With PET-OMAD-S in UPET 0.3.1, the transverse speed of sound, elastic constant C33 and lattice parameter a were calculated for 9 crystals of space group R3c that contain oxygen. The table collects the results.

| crystal | transverse speed of sound (km/s) | C33 (GPa) | a (Å) |
|---|---|---|---|
| LiOsO3 | 3.0 | 238.11 | 5.02 |
| AlBiO3 | 3.0 | 230.65 | 5.37 |
| LiTaO3 | 3.5 | 266.63 | 5.14 |
| ScAlO3 | 4.9 | 240.09 | 5.06 |
| NiBiO3 | 2.3 | 170.61 | 5.42 |
| AlInO3 | 3.9 | 223.44 | 5.15 |
| LiNbO3 | 3.8 | 226.44 | 5.13 |
| AlGaO3 | 4.8 | 384.83 | 4.89 |
| NaNbO3 | 3.4 | 188.73 | 5.50 |

Across the table, a smaller lattice parameter a is mostly found in crystals whose elastic constant C33 is higher. Against this tendency, LiTaO3 has a higher elastic constant C33 than LiOsO3 (266.63 GPa against 238.11 GPa) but a larger lattice parameter a (5.14 Å against 5.02 Å). At the top end of the lattice parameter a range stands NaNbO3 with 5.50 Å. The bottom end is AlGaO3 with 4.89 Å.